# Films with (100) faces that contain tungsten: work function and density of states near the Fermi level

The table below lists the work function and density of states near the Fermi level of 9 films with (100) faces that contain tungsten, calculated with r2SCAN in VASP. Each crystal structure was first relaxed with PBEsol, and the calculations were then performed on the relaxed structures.

| crystal | crystal structure | film | work function (eV) | DOS within 0.2 eV of the Fermi level (states/eV per atom) |
|---|---|---|---|---|
| WP(100) | Pnma | 11.4 Å | 5.00 | 0.430 |
| WP2(100) | Cmc2_1 | 9.5 Å | 4.87 | 0.555 |
| TiWSi2Ge2(100) | C2 | 6.2 Å | 4.43 | 0.644 |
| Nb3WC2(100) | – | 11 Å, W at the surface | 4.11 | 0.564 |
| W2Mo3(100) | C2/m | 10.5 Å | 4.09 | 0.728 |
| TaWN2(100) | Pmn2_1 | 6.1 Å | 4.07 | 0.316 |
| WMo2(100) | Fmmm | 7.8 Å | 4.05 | 1.083 |
| Ta7Ru2W5(100) | – | 11 Å, Ru at the surface | 3.92 | 0.815 |
| TiW(100) | Cmmm | 9.4 Å | 3.82 | 1.330 |

The work function ranges from 3.82 eV for TiW(100) to 5.00 eV for WP(100). If the crystals are compared in pairs, the one with the larger work function usually has the lower density of states near the Fermi level. The trend does not hold everywhere. Compare TiWSi2Ge2(100) and TaWN2(100), with a work function of 4.43 eV and 4.07 eV respectively. Although TiWSi2Ge2(100) has the larger work function, its density of states near the Fermi level of 0.644 states/eV per atom is higher than the 0.316 states/eV per atom found for TaWN2(100). A similar work function does not imply a similar density of states near the Fermi level. For W2Mo3(100) and TaWN2(100) the work functions are 4.09 eV and 4.07 eV, whereas the densities of states near the Fermi level are 0.728 states/eV per atom and 0.316 states/eV per atom.